This table collects calculated maximum atomic spin moment and gap between filled and empty levels for 15 point defects in crystals that contain silicon. All values come from r2SCAN calculations carried out in VASP.

```
crystal,crystal structure,defect,max. spin moment of an atom (μB),gap between filled and empty levels (eV)
CrSiTe3,–,"Cr-on-Si antisite, sheet, cell of 30 atoms",3.33,0.2
BaSi2,Pnma,"Ti-doped, cell of 24 atoms",1.19,0.0
YScSiO5,C2,"Cl-doped, cell of 32 atoms",0.41,0.6
HfSiC2,R3m,"La-doped, cell of 28 atoms",0.39,0.8
SiGe5N8,I-4,"N interstitial, cell of 29 atoms",0.35,0.9
SiSn6O8,F-43m,"Bi-doped, cell of 30 atoms",0.32,0.0
SiBiTe3,–,"Te-on-Bi antisite, sheet, cell of 30 atoms",0.31,0.0
TiSiC2,P3m1,"C vacancy (site 2 of 6), cell of 35 atoms",0.29,0.0
Si5GeN8,Pm,"Si-on-N antisite (site 8 of 8), cell of 28 atoms",0.26,0.9
ZrSiO4,I4_1/amd,"Sb-doped, cell of 36 atoms",0.21,0.1
SiO2,P6_322,"Br-doped, cell of 36 atoms",0.19,1.5
BeSiN2,Pna2_1,"N vacancy (site 2 of 2), cell of 31 atoms",0.18,0.9
RuSi,P2_13,"Ir-doped, cell of 32 atoms",0.13,0.0
ZnAg2SiTe4,I-4,"Bi-doped, cell of 40 atoms",0.11,0.1
Zr3Si3N8,R3,"Ge-doped, cell of 28 atoms",0.11,0.3
```

Averaged over the 3 crystals that contain tellurium, the maximum atomic spin moment is 1.25 μB. The remaining crystals average 0.34 μB. Across the table, the maximum atomic spin moment does not follow the gap between filled and empty levels in any evident way.